**Crystals that contain mercury: band gaps**

For 8 crystals that contain mercury we ran TPSS calculations in VASP 6.6.1. The table shows the resulting band gaps. The crystal structures had been relaxed with PBEsol before these calculations. The mean atomic mass does not come out of the calculations but follows from the chemical formula.

<table>
<tr><th>crystal</th><th>band gap (eV)</th><th>mean atomic mass (u)</th></tr>
<tr><td>K2HgO2 (I4/mmm)</td><td>2.4</td><td>62.16</td></tr>
<tr><td>Na2HgO2 (I4/mmm)</td><td>1.9</td><td>55.71</td></tr>
<tr><td>MgZnHg2S4 (P3m1)</td><td>0.8</td><td>77.39</td></tr>
<tr><td>Hg3Pb2Te4Se (Imm2)</td><td>0.6</td><td>160.55</td></tr>
<tr><td>CdHgS2 (R3m)</td><td>0.3</td><td>94.28</td></tr>
<tr><td>Hg2SeS (P3m1)</td><td>0.0</td><td>128.05</td></tr>
<tr><td>Hg4Te3Se (R3m)</td><td>0.0</td><td>158.02</td></tr>
<tr><td>HgCdTe2 (R3m)</td><td>0.0</td><td>142.05</td></tr>
</table>

- On the whole, a larger band gap goes with a lower mean atomic mass in this table. Expect some exceptions.
- An example that breaks the pattern: Hg3Pb2Te4Se (band gap 0.6 eV, mean atomic mass 160.55 u) and Hg2SeS (band gap 0.0 eV, mean atomic mass 128.05 u). Although the band gap of Hg3Pb2Te4Se is larger, its mean atomic mass is higher.
- Averaged over the 3 crystals that contain selenium, the band gap is 0.2 eV, compared with 1.1 eV for the rest.